## Effective hole mass, density and minimum direct gap of crystals of space group P-3m1

The table lists the effective hole mass, density and minimum direct gap of 6 crystals of space group P-3m1, calculated with PBEsol in GPAW.

| crystal | hole mass (mₑ) | density (g/cm³) | minimum direct gap (eV) |
|---|---|---|---|
| Hf2SeN2 | 0.376 | 10.45 | 1.76 |
| Rb4TiPtCl12 | 2.775 | 3.45 | 1.83 |
| Hf2N2O | 0.302 | 11.39 | 1.97 |
| La2SeO2 | 0.957 | 6.40 | 2.49 |
| Zr2HfO6 | 0.702 | 7.85 | 3.68 |
| Sc2O3 | 0.791 | 4.24 | 3.88 |

- Hf2N2O has the highest density in the table (11.39 g/cm³), and Rb4TiPtCl12 has the lowest density (3.45 g/cm³).
- Crystals with larger effective hole masses mostly have lower densities.
- The trend does not always hold. La2SeO2 has a larger effective hole mass than Sc2O3 (0.957 mₑ against 0.791 mₑ), yet its density is higher: 6.40 g/cm³ compared with 4.24 g/cm³.
- Splitting the table by whether the crystals contain hafnium gives a mean density of 9.90 g/cm³ for those 3 and 4.70 g/cm³ for the others.